Crystals that contain titanium: shear modulus and density

For 9 crystals that contain titanium we have calculated the shear modulus and density with LDA, using GPAW 26.7.0, and the results are collected in the following table.

| crystal | shear modulus (GPa) | density (g/cm³) |
|---|---|---|
| LuTiRu2 (Heusler) | 78 | 11.465 |
| TiTaCu2 (Heusler) | 31 | 10.647 |
| TiAlCu (I4mm) | 71 | 5.613 |
| TiC (rock salt) | 197 | 5.128 |
| TiGe (rock salt) | 34 | 6.130 |
| TiTaGe2 (Amm2) | 48 | 9.873 |
| Ti2MnCr (Heusler) | 40 | 6.664 |
| TiTaAl6 (Cmmm) | 107 | 5.330 |
| Ti2AlB6 (R-3m) | 230 | 4.235 |

- Of the crystals in the table, Ti2AlB6 has the highest shear modulus, 230 GPa, and TiTaCu2 the lowest, 31 GPa.
- We can see a general tendency here: where the shear modulus is higher, the density is mostly lower.
- Looking closely, LuTiRu2 and TiGe do not fit the pattern. The shear modulus is 78 GPa for LuTiRu2 and 34 GPa for TiGe, while the density is 11.465 g/cm³ for LuTiRu2 and 6.130 g/cm³ for TiGe, so the density of LuTiRu2 is higher.
- If we separate out the 3 crystals that contain aluminium, their mean shear modulus comes to 136 GPa, compared with 71 GPa for the others.